**Antimony-doped crystals: change in volume per atom and distance to the site's neighbours**

This section reports change in volume per atom and distance to the site's neighbours of 12 antimony-doped crystals, computed with PBEsol in GPAW.

| crystal | crystal structure | defect | change in volume (%) | mean distance to neighbours (Å) |
|---|---|---|---|---|
| Si3N4 | I-43d | Sb-doped, cell of 28 atoms | 4.846 | 2.074 |
| SiC | wurtzite | Sb-doped, cell of 36 atoms | 2.567 | 2.082 |
| CdS | rock salt | Sb-doped, cell of 32 atoms | 2.231 | 2.830 |
| Si5Ge7 | P3m1 | Sb-doped, cell of 36 atoms | 1.789 | 2.621 |
| Si4Ge3Sn5 | P3m1 | Sb-doped, cell of 36 atoms | 1.693 | 2.748 |
| SiGe7 | R3 | Sb-doped, cell of 32 atoms | 1.667 | 2.657 |
| Ge | P6_3/mmc | Sb-doped, cell of 36 atoms | 1.537 | 2.650 |
| AlAs | wurtzite | Sb-doped, cell of 48 atoms | 1.003 | 2.610 |
| Ga3InAs4 | P3m1 | Sb-doped, cell of 48 atoms | 0.900 | 2.619 |
| Si | diamond | Sb-doped, cell of 54 atoms | 0.809 | 2.555 |
| MnSe | R-3m | Sb-doped, cell of 28 atoms | 0.440 | 2.731 |
| Cd5HgTe3S3 | P3m1 | Sb-doped, cell of 36 atoms | -0.217 | 2.731 |

In these data the distance to the site's neighbours is not a useful indicator of the change in volume per atom. A mean distance to the site's neighbours of 2.456 Å is found for the 6 crystals that contain silicon, and one of 2.695 Å for the rest.